The table below lists the ionisation energy, electron affinity and minimum direct gap of 7 films that contain carbon, all calculated with HSE06 in VASP. Before these calculations, the structures had been relaxed with another method, r2SCAN.

| crystal | crystal structure | film | ionisation energy (eV) | electron affinity (eV) | minimum direct gap (eV) |
|---|---|---|---|---|---|
| Mg2C(110) | antifluorite | 15.3 Å | 4.317 | 3.00 | 1.32 |
| SiC(10-10) | wurtzite | 16.0 Å, H-capped | 5.530 | 2.05 | 3.94 |
| TiSiC2(11-20) | P3m1 | 9.7 Å | 4.590 | 2.86 | 1.75 |
| YCN(010) | C2/m | 3.7 Å | 4.574 | 3.89 | 0.86 |
| RbSrCO3F(11-20) | P-6m2 | 13.2 Å | 6.552 | 1.42 | 5.13 |
| CaC2(001) | I4/mmm | 12.7 Å | 6.980 | 3.99 | 3.06 |
| CdCN2(10-10) | R-3m | 6.1 Å | 5.903 | 4.28 | 1.62 |

As a rule, though not without exceptions, the crystals whose minimum direct gap is larger also have a higher ionisation energy. Look at Mg2C(110) and YCN(010) to see that the rule is not strict: Mg2C(110) has a larger minimum direct gap (1.32 eV against 0.86 eV), but a lower ionisation energy (4.317 eV against 4.574 eV). At one end of the range is RbSrCO3F(11-20), whose minimum direct gap is largest in the table at 5.13 eV, and at the other end is YCN(010), whose minimum direct gap is smallest, at 0.86 eV.